This table holds calculated values for 7 films with (010) faces. It gives their electron affinity and minimum direct gap. PBEsol in GPAW 26.7.0 was used.

| crystal | crystal structure | film | electron affinity (eV) | minimum direct gap (eV) |
|---|---|---|---|---|
| Cu2GeS3(010) | Cc | 16.7 Å | 4.665 | 0.414 |
| In6Sb2AsP3(010) | Cm | 19.5 Å | 4.367 | 0.338 |
| SiGe(010) | Imm2 | 19.4 Å, H-capped | 3.993 | 0.417 |
| Ag2GeS3(010) | Cmc2_1 | 3.5 Å | 3.928 | 1.402 |
| Sc2S3(010) | C2/m | 5.5 Å | 3.886 | 1.443 |
| Si2Ge(010) | Imm2 | 11.7 Å, H-capped | 3.682 | 0.850 |
| SiGe5(010) | Imm2 | 12.0 Å, H-capped | 3.643 | 0.883 |

The minimum direct gap is largest for Sc2S3(010) (1.443 eV) and smallest for In6Sb2AsP3(010) (0.338 eV). The minimum direct gap and the electron affinity tend to move in opposite directions. A larger minimum direct gap mostly goes with a smaller electron affinity. One exception is Ag2GeS3(010). It has a larger minimum direct gap than Si2Ge(010) (1.402 eV against 0.850 eV), but a larger electron affinity (3.928 eV against 3.682 eV). The 3 crystals that contain sulfur have a mean minimum direct gap of 1.086 eV. The others have a mean of 0.622 eV.